### Lattice parameter a and formation energy in crystals of the NiAs type

The table lists lattice parameter a and formation energy for 8 crystals of the NiAs type. All values were calculated with LDA in the unnamed plane-wave code.

<table>
<tr><th>crystal</th><th>a (Å)</th><th>formation energy (eV/atom)</th></tr>
<tr><td>GeSn</td><td>3.8954</td><td>0.16</td></tr>
<tr><td>GaBi</td><td>3.9844</td><td>0.12</td></tr>
<tr><td>NbTe</td><td>3.5881</td><td>-0.20</td></tr>
<tr><td>VC</td><td>2.8566</td><td>-0.27</td></tr>
<tr><td>CoGe</td><td>3.4399</td><td>-0.27</td></tr>
<tr><td>WN</td><td>2.8094</td><td>-0.61</td></tr>
<tr><td>NbSe</td><td>3.3597</td><td>-0.70</td></tr>
<tr><td>TaN</td><td>2.8721</td><td>-1.33</td></tr>
</table>

GeSn has the highest formation energy in the table, 0.16 eV/atom. TaN has the lowest, -1.33 eV/atom. Crystals with a higher formation energy mostly have a larger lattice parameter a as well. The tendency does not always hold. For VC, the formation energy is higher than for NbSe (-0.27 eV/atom against -0.70 eV/atom), and still its lattice parameter a is smaller (2.8566 Å against 3.3597 Å).